Calculations with PBEsol in SIESTA 5.4.2 gave the density of states near the Fermi level and work function of 8 films with (10-11) faces, which are listed in the table. The calculations used structures relaxed beforehand with r2SCAN.

| crystal | crystal structure | film | DOS within 0.2 eV of the Fermi level (states/eV per atom) | work function (eV) |
|---|---|---|---|---|
| AlGa8Ni6(10-11) | R-3 | 11.1 Å | 0.4 | 4.442 |
| NbB2(10-11) | P6/mmm | 12.5 Å | 0.3 | 4.324 |
| Mo2O3(10-11) | R-3c | 9.7 Å | 0.4 | 3.929 |
| Ag2Pd7(10-11) | P-31m | 10.6 Å | 1.5 | 4.779 |
| AlAg4(10-11) | R-3m | 7.5 Å | 0.2 | 4.180 |
| LaAu2(10-11) | P6/mmm | 10.8 Å | 0.8 | 2.966 |
| Ta6V7(10-11) | R-3m | 12.8 Å | 1.1 | 3.648 |
| Ti(10-11) | hcp | 19.8 Å | 1.4 | 3.364 |

The density of states near the Fermi level was highest for Ag2Pd7(10-11), with 1.5 states/eV per atom, and lowest for AlAg4(10-11), with 0.2 states/eV per atom. Sorting by the density of states near the Fermi level did not bring the work function into any clear order here.